## Lattice parameter a and maximum atomic spin moment of crystals of the Cu3Au type

Here are the lattice parameter a and maximum atomic spin moment of 7 crystals of the Cu3Au type, as obtained from vdW-DF-cx calculations with SIESTA.

\begin{tabular}{lrr}
\hline
crystal & a (Å) & max. spin moment of an atom (μB) \\
\hline
FeNi3 & 3.500 & 2.77 \\
FeIr3 & 3.786 & 2.44 \\
FePd3 & 3.833 & 3.23 \\
Fe3Pd & 3.674 & 2.68 \\
CoPt3 & 3.847 & 1.89 \\
Ni3Pt & 3.612 & 0.67 \\
Fe3Pt & 3.678 & 2.60 \\
\hline
\end{tabular}

In this table the maximum atomic spin moment and the lattice parameter a show no clear relation. Of these crystals, 3 contain platinum. Their mean maximum atomic spin moment is 1.72 μB, while the others have a mean of 2.78 μB. FePd3 has the largest maximum atomic spin moment in the table at 3.23 μB, and Ni3Pt the smallest maximum atomic spin moment at 0.67 μB.